Films that contain mercury, mean nearest-neighbour distance and work function from calculation

The table lists the mean nearest-neighbour distance and work function of 14 films that contain mercury, calculated with PBE in VASP 6.6.1.

\begin{tabular}{lrrrr}
\hline
crystal & crystal structure & film & mean nearest-neighbour distance (Å) & work function (eV) \\
\hline
ZnHgO2(110) & Cmmm & 12.2 Å & 2.033 & 5.677 \\
ZnNi4HgSi2(110) & – & 8 Å, Zn at the surface & 2.410 & 4.548 \\
InNi4HgSi2(110) & – & 8 Å, In at the surface & 2.440 & 4.479 \\
Ni2HgSi(110) & P4/mmm & 12.1 Å & 2.444 & 4.695 \\
ZnHg(001) & – & 8 Å, Zn at the surface & 2.726 & 4.101 \\
InCuHg2P2(001) & – & 7 Å, Hg at the surface & 2.827 & 4.939 \\
GaHg(001) & P2\_13 & 5.7 Å & 2.830 & 4.291 \\
LiHg(001) & – & 8 Å, Li at the surface & 2.834 & 3.050 \\
Na3Al2Hg4(10-10) & – & 14 Å, Al at the surface & 2.981 & 4.085 \\
LiHg3(0001) & P6\_3/mmc & 7.2 Å & 3.125 & 3.844 \\
NaHg2(10-10) & – & 14 Å, Hg at the surface & 3.152 & 3.830 \\
NaHg(001) & Cmcm & 5.3 Å & 3.158 & 2.751 \\
InHg3(100) & Pmmn & 8.5 Å & 3.310 & 4.099 \\
KHg2(110) & Imma & 6.7 Å & 3.313 & 2.823 \\
\hline
\end{tabular}

The work function of ZnHgO2(110), 5.677 eV, is the maximum of the set. The minimum, 2.751 eV, belongs to NaHg(001). In most cases the work function is smaller where the mean nearest-neighbour distance is larger. For InHg3(100) and LiHg(001) the trend does not hold: InHg3(100) has the larger mean nearest-neighbour distance (3.310 Å, 2.834 Å for LiHg(001)), and its work function of 4.099 eV is larger than the 3.050 eV of LiHg(001).